The table below lists band gap, volume per atom and density for 7 crystals of space group Pnma. These are calculated values, obtained with optB88-vdW using VASP.

| crystal | band gap (eV) | volume per atom (Å³) | density (g/cm³) |
|---|---|---|---|
| YAlO3 | 5.69 | 10.33 | 5.3 |
| GeS | 1.21 | 21.71 | 4.0 |
| HgO | 1.03 | 16.91 | 10.6 |
| ThSe2 | 0.67 | 25.89 | 8.3 |
| ThTe2 | 0.17 | 31.97 | 8.4 |
| GaIr | 0.00 | 15.26 | 14.2 |
| MnAs | 0.00 | 14.38 | 7.5 |

Looking at the volume per atom, the range runs from 10.33 Å³ for YAlO3 up to 31.97 Å³ for ThTe2. I could not see any consistent connection between the volumes per atom and the densities in this set. The relation used here is simple. Density equals mean atomic mass over volume per atom, and with u and Å³ as units the factor 1.6605 converts the result to g/cm³.